Sheets that contain bromine and their energy above the bulk and mean nearest-neighbour distance

The following table contains calculated energy above the bulk and mean nearest-neighbour distance for 13 sheets that contain bromine. All calculations used PET-OMat-S+D3(BJ) and were run in UPET 0.3.1.

```
crystal,form,energy above the bulk (J/m²),mean nearest-neighbour distance (Å)
InBr3,2 layers,0.2,2.710
TiBrN,single layer,0.3,2.205
ZrBrN,3 layers,0.3,2.390
Bi2I5Br,4 layers,0.2,3.019
Cd2AsBr,2 layers,0.3,2.648
TiPBr,2 layers,0.5,2.491
CaCdBr4,2 layers,0.2,2.829
Mg2SnBr6,2 layers,0.2,2.719
AuBr,3 layers,0.3,2.488
MgBr2,2 layers,0.2,2.675
GaAgBr4,single layer,0.2,2.596
Re3Te2Se2Br,single layer,0.4,2.572
SbBr3,single layer,0.2,2.830
```

Crystals with a larger mean nearest-neighbour distance generally have a lower energy above the bulk, although the trend is not without exceptions. TiPBr and TiBrN provide a counterexample. The mean nearest-neighbour distance of TiPBr is larger (2.491 Å against 2.205 Å), but the energy above the bulk of TiPBr is higher (0.5 J/m² against 0.3 J/m²).

Re3Te2Se2Br and ZrBrN also run counter to the trend: although the mean nearest-neighbour distance of Re3Te2Se2Br is larger (2.572 Å compared with 2.390 Å), its energy above the bulk, at 0.4 J/m², is higher than that of ZrBrN, at 0.3 J/m². Bi2I5Br shows the largest mean nearest-neighbour distance of all entries, 3.019 Å. At the other end of the range lies TiBrN, with 2.205 Å.